Given below are electron affinity and mean nearest-neighbour distance of 10 films that contain gallium, as calculated with PBE using Quantum ESPRESSO 7.5.

```
crystal          crystal structure                     film  electron affinity (eV)  mean nearest-neighbour distance (Å)
AlGaO3(11-20)                  R3c                    7.4 Å                   4.857                                 1.86
GaCuO2(11-20)             P6_3/mmc                    6.0 Å                   4.222                                 1.87
GaAlN2(010)                     Cm                    7.9 Å                   3.606                                 1.87
Al5Ga2N7(11-20)                  –  11 Å, Ga at the surface                   3.450                                 1.88
LiGaO2(110)                 P4/mmm                    6.4 Å                   5.121                                 1.93
InGaZnO4(11-20)                R3m                    5.0 Å                   4.767                                 1.95
Ga2InAsP2(100)                Imm2                    8.1 Å                   3.871                                 2.42
Ga2In3As5(010)                  Cm                    6.4 Å                   4.468                                 2.56
GaSb(110)                        –   9 Å, Sb at the surface                   4.014                                 2.68
GaInBi2(11-20)                P3m1                    9.4 Å                   3.901                                 2.82
```

No consistent trend links the mean nearest-neighbour distance to the electron affinity across these crystals. For AlGaO3(11-20) and Al5Ga2N7(11-20), the mean nearest-neighbour distance is nearly identical (1.86 Å, 1.88 Å), while the electron affinity is clearly different (4.857 eV, 3.450 eV).